For 14 films that contain antimony, the table reports the ionisation energy and minimum direct gap. These are calculated values: SIESTA 5.4.2 was used with PBE throughout. All crystal structures in this set come from an earlier relaxation with PBEsol.

```
crystal             crystal structure    film  ionisation energy (eV)  minimum direct gap (eV)
Ga2SbP(11-20)                    P3m1   6.1 Å                   4.866                     0.84
GaAlSb2(11-20)                    R3m  10.9 Å                   4.508                     0.75
Al2SbP(11-20)                     R3m  18.5 Å                   4.511                     0.85
Ga3SbAs2(100)                    Imm2   4.1 Å                   4.931                     1.63
GaInSbN(11-20)                    R3m   3.9 Å                   4.907                     1.72
GaIn2Sb3(11-20)                  P3m1   4.5 Å                   4.680                     1.42
Ga3In2SbAs4(010)                   Cm   8.4 Å                   4.798                     1.20
GaInSb2(11-20)                    R3m   8.9 Å                   4.455                     1.00
GaIn4Sb3As2(11-20)                R3m   8.9 Å                   4.581                     0.93
Sb3N5(001)                       Cmcm  10.4 Å                   5.621                     0.32
Al6SbAs3P2(010)                    Cm  12.1 Å                   4.945                     1.16
AlGa2SbAs2(100)                  Imm2   8.3 Å                   4.642                     0.85
GaInSbAs(11-20)                  P3m1   4.3 Å                   5.063                     1.59
CaMg2Sb2(0001)                  P-3m1   7.5 Å                   3.740                     1.87
```

The ionisation energy ranges from 3.740 eV for CaMg2Sb2(0001) to 5.621 eV for Sb3N5(001). In this table, the ionisation energy and the minimum direct gap show no clear relation to each other.